## Calculated minimum optical phonon frequency and density of crystals of space group P4/nmm

Unnamed-code calculations with PBEsol gave the minimum optical phonon frequency and density of the 9 crystals of space group P4/nmm in the table.

<table>
<tr><th>crystal</th><th>min. optical phonon at Γ (cm⁻¹)</th><th>density (g/cm³)</th></tr>
<tr><td>HfAg</td><td>121</td><td>12.6</td></tr>
<tr><td>Ag2AuPdSn2</td><td>31</td><td>11.1</td></tr>
<tr><td>NaSiSn</td><td>60</td><td>3.6</td></tr>
<tr><td>MgMnGe</td><td>127</td><td>5.3</td></tr>
<tr><td>ThPb2</td><td>33</td><td>11.9</td></tr>
<tr><td>TiNbCu</td><td>104</td><td>7.5</td></tr>
<tr><td>NaMgGe</td><td>96</td><td>2.8</td></tr>
<tr><td>TiMnCo4Pb2</td><td>56</td><td>11.2</td></tr>
<tr><td>AlNiBN</td><td>−305</td><td>5.0</td></tr>
</table>

No crystal in the table exceeds MgMnGe in minimum optical phonon frequency (127 cm⁻¹), and none falls below AlNiBN (−305 cm⁻¹). Here the minimum optical phonon frequency gives no clear indication of the density. The table lists imaginary phonon frequencies as negative numbers. Any such value means the structure is unstable in this form.